6 crystals of space group Pm that contain tellurium were calculated with PBEsol in the unnamed plane-wave code. The table gives their bulk modulus, lattice parameter c, static permittivity and lattice parameter b.

| crystal | bulk modulus (GPa) | c (Å) | static relative permittivity | b (Å) |
|---|---|---|---|---|
| Mg3CdTe4 | 37 | 7.898 | 8.66 | 4.570 |
| Mg2ZnCdTe4 | 40 | 7.796 | 9.50 | 4.482 |
| Mg4TeSe2S | 46 | 7.390 | 7.67 | 4.253 |
| Li2YSbTe3Se | 35 | 7.395 | 32.40 | 4.178 |
| Mg4TeS3 | 50 | 9.871 | 7.56 | 4.171 |
| Mg8TeSeS6 | 52 | 9.722 | 7.27 | 4.123 |

Of all entries, Li2YSbTe3Se reaches the highest static permittivity (32.40), while Mg8TeSeS6 has the lowest (7.27). Where the bulk modulus is higher, the static permittivity is usually lower.

The trend breaks for Mg2ZnCdTe4 and Mg3CdTe4. Although the bulk modulus of Mg2ZnCdTe4 is higher, at 40 GPa against 37 GPa, its static permittivity of 9.50 is higher than the 8.66 of Mg3CdTe4. 3 entries contain sulfur. Their static permittivity averages 7.50, compared with 16.85 for the others.